### Computed ionisation energy, band gap and electron affinity of selected films with (001) faces

For each of 9 films with (001) faces, the table records the ionisation energy, band gap and electron affinity as calculated with MS2 in VASP 6.6.1. Before these calculations, the structures were relaxed with r2SCAN.

| crystal | crystal structure | film | ionisation energy (eV) | band gap (eV) | electron affinity (eV) |
|---|---|---|---|---|---|
| TaVO5(001) | P2_1/m | 12.4 Å | 6.0 | 0.75 | 5.2 |
| RbCl(001) | rock salt | 10.0 Å | 6.2 | 5.33 | 0.9 |
| CaI2(001) | Pnnm | 13.7 Å | 6.3 | 4.21 | 2.1 |
| HfO2(001) | Pbca | 15.1 Å | 7.3 | 3.55 | 3.8 |
| BiPO4(001) | Cmcm | 10.8 Å | 7.4 | 4.10 | 3.3 |
| ZrGeO4(001) | I4_1/a | 5.3 Å | 7.5 | 4.04 | 3.5 |
| ZnWO4(001) | P2/c | 12.3 Å | 7.9 | 2.87 | 5.0 |
| GeSnO4(001) | I4_1/a | 5.4 Å | 8.0 | 1.79 | 6.2 |
| Ta2O5(001) | C2/c | 8.0 Å | 8.5 | 3.19 | 5.3 |

Crystals with a larger band gap tend to have a smaller electron affinity, although the relation is not strict. Compared with TaVO5(001), GeSnO4(001) has the larger band gap (1.79 eV against 0.75 eV) and yet the larger electron affinity (6.2 eV against 5.2 eV).